Formation energy and density of states near the Fermi level across crystals that contain nitrogen

The numbers in this table are calculated, not measured: formation energy and density of states near the Fermi level for 14 crystals that contain nitrogen, from r2SCAN runs in VASP 6.6.1. For the mean atomic mass, the formula is all we need, so it isn't a result of the calculations.

```
crystal    structure  mean atomic mass (u)  formation energy (eV/atom)  DOS within 0.2 eV of the Fermi level (states/eV per atom)
B2AsN           P3m1                 27.64                        0.10                                                        0.0
Ti2NbCN2        Imm2                 38.11                       -1.50                                                        0.3
ZrTi5C2N2         C2                 38.26                       -1.20                                                        0.7
Ti4V2CN        P-3m1                 39.92                       -0.66                                                        1.0
ZrTi2NbN4     P4/mmm                 41.99                       -1.73                                                        0.4
VMoN2          P-3m1                 43.73                       -0.91                                                        0.5
HfTi4N5         R-3m                 44.00                       -1.96                                                        0.4
BaNa2NCl      P4/mmm                 46.55                       -0.87                                                        0.2
HfTiVN3         I4mm                 53.22                       -1.71                                                        0.5
GaSbN2          R-3m                 54.87                        0.53                                                        0.1
Ru3CN2          Amm2                 57.21                        0.62                                                        0.6
TaNb4N5         Amm2                 62.26                       -1.38                                                        0.1
AlGa4Sb4N        R3m                 80.69                       -0.04                                                        0.1
TiTaN           P31m                 80.94                       -1.28                                                        0.4
```

Mean atomic mass and density of states near the Fermi level look unrelated in this set, at least as far as we can tell from the table. Of all crystals in the table, Ti4V2CN has the highest density of states near the Fermi level (1.0 states/eV per atom) and B2AsN the lowest density of states near the Fermi level (0.0 states/eV per atom). If we group the 4 crystals that contain carbon on their own, their density of states near the Fermi level averages 0.7 states/eV per atom. The others average 0.3 states/eV per atom.